### Germanium vacancies in crystals that contain nitrogen: maximum gap near the Fermi level and defect formation energy

Here we collect calculated values of the maximum gap near the Fermi level and defect formation energy for 12 germanium vacancies in crystals that contain nitrogen. Every value comes from PBEsol calculations run in GPAW.

| crystal | crystal structure | defect | max. gap near the Fermi level (eV) | defect formation energy (eV) |
|---|---|---|---|---|
| HfSiGe4N8 | C2/m | Ge vacancy (6-fold site), cell of 27 atoms | 1.23 | 4.4 |
| SiGe3Sn2N8 | Pm | Ge vacancy (site 3 of 3), cell of 27 atoms | 0.21 | 9.2 |
| Ge3N4 | P31c | Ge vacancy (site 2 of 2), cell of 27 atoms | 1.43 | 9.0 |
| Ge2SiN4 | Cc | Ge vacancy (site 1 of 2), cell of 27 atoms | 1.95 | 8.5 |
| Ge5SnN8 | Pm | Ge vacancy (site 1 of 5), cell of 27 atoms | 0.77 | 9.1 |
| Zr3Ge3N8 | R3 | Ge vacancy, cell of 27 atoms | 1.61 | 5.2 |
| Si3Ge3N8 | Pm | Ge vacancy (site 2 of 3), cell of 27 atoms | 2.31 | 9.4 |
| Ge3Sn3N8 | Imm2 | Ge vacancy (6-fold site), cell of 27 atoms | 0.81 | 5.9 |
| SiGeSnN4 | Pm | Ge vacancy (site 2 of 2), cell of 27 atoms | 0.99 | 8.0 |
| Si2GeN4 | Cc | Ge vacancy, cell of 27 atoms | 2.67 | 8.6 |
| Si2Ge3SnN8 | C2 | Ge vacancy (site 1 of 2), cell of 27 atoms | 1.14 | 8.4 |
| SiGe5N8 | Pm | Ge vacancy (site 5 of 5), cell of 27 atoms | 1.74 | 9.3 |

Sorting the crystals by defect formation energy does not bring any clear order to the maximum gap near the Fermi level. The crystals the Ge vacancy in SiGe3Sn2N8 and the Ge vacancy in SiGe5N8 have nearly the same defect formation energy (9.2 eV and 9.3 eV) but clearly different maximum gaps near the Fermi level (0.21 eV and 1.74 eV). The energies below are for neutral defects, where atoms are exchanged with the pure elements.